Calculated mean nearest-neighbour distance and work function of films with (110) faces

This table holds 13 films with (110) faces. Its columns give the mean nearest-neighbour distance and work function. All values came from PBEsol calculations in VASP.

| crystal | crystal structure | film | mean nearest-neighbour distance (Å) | work function (eV) |
|---|---|---|---|---|
| ZrTiCN(110) | P4/mmm | 4.5 Å | 2.1144 | 2.9 |
| Ca2MgHg(110) | – | 10 Å, Mg at the surface | 3.1803 | 3.3 |
| Ta3Nb2C5(110) | – | 8 Å, Nb at the surface | 2.1399 | 3.9 |
| Pd3Ge2Sn10(110) | – | 8 Å, Ge at the surface | 2.6768 | 4.4 |
| B4SbAs3(110) | – | 14 Å, Sb at the surface | 2.0574 | 4.4 |
| TiAlCo2(110) | P4/mmm | 8.3 Å | 2.4232 | 4.6 |
| AlSb(110) | Cmcm | 12.5 Å | 2.7502 | 4.7 |
| AlRu(110) | CsCl type | 12.6 Å | 2.5668 | 4.8 |
| AgRu3(110) | P4/mmm | 7.6 Å | 2.5778 | 4.8 |
| Al2CuIr(110) | P4/mmm | 6.3 Å | 2.5444 | 4.8 |
| ZnGaNi2(110) | P4/mmm | 10.1 Å | 2.4316 | 4.8 |
| ZnO(110) | rock salt | 10.6 Å | 2.0722 | 5.1 |
| BeNi(110) | CsCl type | 7.3 Å | 2.2156 | 5.2 |

Of all the crystals, Ca2MgHg(110) reached the largest mean nearest-neighbour distance: 3.1803 Å. B4SbAs3(110) had the smallest mean nearest-neighbour distance: 2.0574 Å. Work function and mean nearest-neighbour distance showed no clear relation in this table.